Results for crystals of space group Cm: calculated band gaps

Listed below are the band gaps of 11 crystals of space group Cm, as obtained from calculations at the r2SCAN+rVV10 level with VASP. The geometries were taken from an earlier relaxation with PBEsol. It should be added that the mean atomic mass follows from the formula alone and is not an outcome of the calculations.

```
crystal,band gap (eV),mean atomic mass (u)
CoNi7SiGe7,0.000,62.89
Mn2NCl,0.000,39.83
Si6SnC,0.000,37.40
Ti2TaNbSi8,0.000,49.52
SnSeS,0.706,76.58
Al3Ga2InSb6,0.751,88.81
Al3Ga2InAs6,1.321,65.40
Y3AlGaN5,1.404,43.35
CaZn3O4,1.754,37.53
Al3Ga2InP6,1.865,43.42
MgZnO2,2.420,30.42
```

Within this set, the band gap offers no reliable guide to the mean atomic mass. Moving down the group for the element that varies gives Al3Ga2InP6 1.865 eV, Al3Ga2InAs6 1.321 eV, Al3Ga2InSb6 0.751 eV, with a decrease in band gap at every step. The mean band gap is 0.000 eV for the 3 entries that contain silicon and 1.278 eV for all other entries.

Calculations of this kind do not establish whether all of these crystals can be made, and some of them exist only on paper.